### Computed mean nearest-neighbour distance and band gap of crystals that contain oxygen

Calculations with MS-PBEl in VASP 6.6.1 give the mean nearest-neighbour distance and band gap of 13 crystals that contain oxygen. The table collects the results. The mean atomic mass is not a result of the calculations. It follows directly from the formula.

| crystal | structure | mean nearest-neighbour distance (Å) | mean atomic mass (u) | band gap (eV) |
|---|---|---|---|---|
| Hf3SnO8 | Immm | 2.084 | 65.18 | 3.1 |
| WO3 | P4/nmm | 1.831 | 57.96 | 0.7 |
| LaCuO3 | cubic perovskite | 2.091 | 50.09 | 0.0 |
| ZrSn3O8 | I-42m | 2.034 | 47.95 | 2.0 |
| MoO2 | P4_2/mnm | 2.009 | 42.65 | 0.0 |
| NbO2 | P4_2/mnm | 2.010 | 41.63 | 0.0 |
| ZrO2 | fluorite | 2.214 | 41.07 | 3.7 |
| ZrO2 | P4_2/nmc | 2.070 | 41.07 | 4.5 |
| BaAl2SnO6 | P4/mmm | 2.018 | 40.60 | 0.0 |
| AlGa2Cu3O6 | C2/m | 1.899 | 37.76 | 1.3 |
| ScZnGaO4 | R3m | 1.985 | 34.87 | 2.6 |
| ScNbO4 | Cmmm | 2.005 | 33.64 | 2.4 |
| YScV2O8 | I-4 | 1.833 | 30.31 | 2.7 |

The table gives no sign of a clear link between the mean atomic mass and the band gap. In mean atomic mass, ZrO2 (P4_2/nmc) and BaAl2SnO6 are nearly alike, at 41.07 u and 40.60 u. In band gap they differ clearly, at 4.5 eV and 0.0 eV. The 3 crystals that contain zirconium have a mean band gap of 3.4 eV. For the others, the mean is 1.3 eV. These calculations cannot tell us whether every crystal listed can be made. Some are known only on paper.